# Table of density and volume per atom for crystals of space group I4_1/amd

The table lists the density and volume per atom of 16 crystals of space group I4_1/amd, which we calculate with MACE-MPA-0 in MACE 0.3.16.

| crystal | density (g/cm³) | volume per atom (Å³) |
|---|---|---|
| NaS4I | 2.7 | 28.655 |
| ThCl4 | 4.4 | 28.223 |
| ThSi2 | 7.9 | 20.305 |
| Sn2O | 7.1 | 19.633 |
| TiNb | 6.7 | 17.558 |
| ZnAg2O4 | 5.9 | 13.808 |
| ZrSnO4 | 5.5 | 13.739 |
| YAsO4 | 4.6 | 13.725 |
| Ti2C | 4.5 | 13.322 |
| CaZnO2 | 4.7 | 12.212 |
| FeNi | 8.3 | 11.504 |
| CoCu | 8.9 | 11.460 |
| LiInO2 | 5.6 | 11.351 |
| NbMoN2 | 8.4 | 10.768 |
| V2H | 5.8 | 9.809 |
| LiAlO2 | 3.4 | 8.088 |

The volume per atom does not follow the density in any clear way in this set. The density in g/cm³ is 1.6605 times the mean atomic mass in u divided by the volume per atom in Å³. CoCu has the highest density in the table, 8.9 g/cm³, and NaS4I has the lowest density, 2.7 g/cm³.